## Outward shift of the neighbours and maximum shift of a host atom in carbon vacancies

For 16 carbon vacancies, the outward shift of the neighbours and maximum shift of a host atom given below were calculated with PET-MAD-S 1.6 using UPET.

\begin{tabular}{lrrrr}
\hline
crystal & crystal structure & defect & mean outward shift of neighbours (Å) & max. shift of a host atom (Å) \\
\hline
Ga4C3 & R-3m & C vacancy (6-fold site), cell of 27 atoms & -0.005 & 0.04 \\
Ti2C & Fd-3m & C vacancy, cell of 23 atoms & 0.044 & 0.05 \\
Ti2InC & P6\_3/mmc & C vacancy, cell of 31 atoms & 0.066 & 0.07 \\
Hf2TiC3 & P-3m1 & C vacancy (next to 6 Hf), cell of 23 atoms & 0.074 & 0.08 \\
Ti4C3N & R-3m & C vacancy (site 1 of 2), cell of 31 atoms & 0.087 & 0.09 \\
SiC & P6\_3mc & C vacancy (site 1 of 2), cell of 31 atoms & 0.053 & 0.11 \\
TiC & rock salt & C vacancy, cell of 31 atoms & 0.117 & 0.12 \\
Ti3WC4 & R-3m & C vacancy (next to 6 Ti), cell of 31 atoms & 0.099 & 0.12 \\
Hf2Ta2NbC5 & R3m & C vacancy (next to 3 Hf and 3 Nb), cell of 29 atoms & 0.101 & 0.14 \\
ZrTaC2 & R-3m & C vacancy, cell of 27 atoms & 0.103 & 0.14 \\
Si3GeSnC3 & Pmm2 & C vacancy (3-fold site), cell of 31 atoms & -0.025 & 0.15 \\
TaC & P6\_3mc & C vacancy (site 3 of 3), cell of 35 atoms & -0.169 & 0.19 \\
LaB4C2 & Amm2 & C vacancy, cell of 27 atoms & 0.072 & 0.26 \\
Si6GeSnC6 & R3m & C vacancy (site 5 of 6), cell of 41 atoms & 0.135 & 0.36 \\
Nb2Si3C5 & P3m1 & C vacancy (site 1 of 5), cell of 39 atoms & 0.229 & 0.55 \\
LiC6 & P6/mmm & C vacancy, −3\% biaxial strain in the (0001) plane, cell of 41 atoms & 0.017 & 1.25 \\
\hline
\end{tabular}

The C vacancy in LiC6 has the largest maximum shift of a host atom in the table, at 1.25 Å, and the C vacancy in Ga4C3 the smallest, at 0.04 Å. The outward shift of the neighbours of these crystals shows no clear dependence on their maximum shift of a host atom.